### Results for crystals of three elements: maximum atomic spin moment and longitudinal speed of sound

Calculations were carried out with the unnamed plane-wave code at the PBE level for 10 crystals of three elements. The maximum atomic spin moment and longitudinal speed of sound obtained are listed below.

| crystal | structure | max. spin moment of an atom (μB) | longitudinal speed of sound (km/s) |
|---|---|---|---|
| VFeB2 | Amm2 | 1.56 | 9.156 |
| HfVO4 | I4_1md | 0.81 | 6.848 |
| MnCO3 | R-3c | 4.19 | 6.464 |
| AlGaFe2 | P4/mmm | 0.75 | 6.418 |
| FeCoNi2 | P4/mmm | 2.77 | 6.161 |
| SrMn2O4 | I4_1/a | 2.95 | 5.733 |
| Cr2CdS4 | spinel | 2.72 | 5.465 |
| Ba3EuO4 | Pm-3m | 6.72 | 4.431 |
| MgMnSe2 | P-4m2 | 4.07 | 4.170 |
| MnCdTe2 | I-42d | 4.29 | 3.228 |

Crystals with a larger maximum atomic spin moment tend to have a lower longitudinal speed of sound. Not every pair fits. For MnCO3 the maximum atomic spin moment is 4.19 μB and the longitudinal speed of sound is 6.464 km/s. For Cr2CdS4 they are 2.72 μB and 5.465 km/s. The longitudinal speed of sound of MnCO3 is higher, although its maximum atomic spin moment is larger.